## Computed bulk modulus, lattice parameter c and Fermi velocity for crystals of the NiAs type

Below are bulk modulus, lattice parameter c and Fermi velocity for 6 crystals of the NiAs type. All numbers come from our own PBEsol calculations in the unnamed plane-wave code.

```
crystal  bulk modulus (GPa)  c (Å)  mean Fermi velocity (×10⁵ m/s)
AuSn                     90  5.540                          11.410
PtSn                    147  5.442                           9.816
PtBi                    123  5.484                           8.936
PtSb                    142  5.461                           7.650
PtAs                    161  5.406                           6.840
AlAs                     90  5.966                           6.379
```

Among these crystals, AuSn shows the highest Fermi velocity (11.410 ×10⁵ m/s), while AlAs shows the lowest (6.379 ×10⁵ m/s). Comparing the Fermi velocity with the bulk modulus across the table reveals no clear pattern.